## Crystals that contain lanthanum and their degree of spin polarisation near the Fermi level, net spin moment per atom and volume per atom

The table below lists degree of spin polarisation near the Fermi level, net spin moment per atom and volume per atom for 10 crystals that contain lanthanum, all calculated with PBEsol in VASP.

| crystal | structure | degree of spin polarisation (%) | net moment per atom (μB) | volume per atom (Å³) |
|---|---|---|---|---|
| La2MnAlO6 | C2/m | 99.98 | 0.4 | 11.310 |
| La2ScFeO6 | P4/mmm | 77.85 | 0.2 | 11.998 |
| LaSmNi2Rh2 | Imm2 | 73.90 | 0.9 | 16.571 |
| KLaZrRuO6 | F-43m | 69.57 | 0.2 | 12.802 |
| LaRu2SbO6 | R32 | 54.88 | 0.2 | 11.822 |
| LaCoSi | P4/nmm | 35.07 | 0.1 | 19.106 |
| KLaNbRuO6 | F-43m | 26.21 | 0.1 | 12.258 |
| La2TiVS6 | Fm-3m | 22.20 | 0.1 | 19.627 |
| La2HfNiO6 | P4/mmm | 11.90 | 0.1 | 12.550 |
| KLaRu2O6 | P4/mmm | 7.21 | 0.1 | 11.917 |

La2MnAlO6 shows the highest degree of spin polarisation near the Fermi level in the table (99.98 %), while KLaRu2O6 shows the lowest (7.21 %). In most cases, a crystal whose degree of spin polarisation near the Fermi level is higher also has a larger net spin moment per atom. La2MnAlO6 runs against this tendency: its degree of spin polarisation near the Fermi level of 99.98 % is higher than that of LaSmNi2Rh2 (73.90 %), yet its net spin moment per atom, 0.4 μB, is smaller than the 0.9 μB of LaSmNi2Rh2.